Survey of Young's modulus and elastic constant C11 across crystals of space group P3m1

Calculations with PET-OMAD-S in UPET give the Young's modulus and elastic constant C11 of 10 crystals of space group P3m1. The table collects the results.

| crystal | Young's modulus (GPa) | C11 (GPa) |
|---|---|---|
| Ta2W3C2N3 | 532.1 | 602.88 |
| ZrHf2MoN4 | 330.3 | 391.26 |
| Al2B6AsP7 | 185.8 | 208.06 |
| CuAsS2 | 74.3 | 126.18 |
| Zn3CdS4 | 72.7 | 105.38 |
| Mg2CdAsP | 64.8 | 101.85 |
| Ga2In4Sb3P3 | 64.7 | 90.31 |
| GaIn2SbAs2 | 60.7 | 80.76 |
| MgCd5Se3S3 | 41.5 | 75.37 |
| MgZnTe2 | 41.1 | 61.68 |

At the top of the range lies Ta2W3C2N3, with a Young's modulus of 532.1 GPa. At the bottom lies MgZnTe2, with 41.1 GPa. The Young's modulus and the elastic constant C11 put these crystals in one and the same order.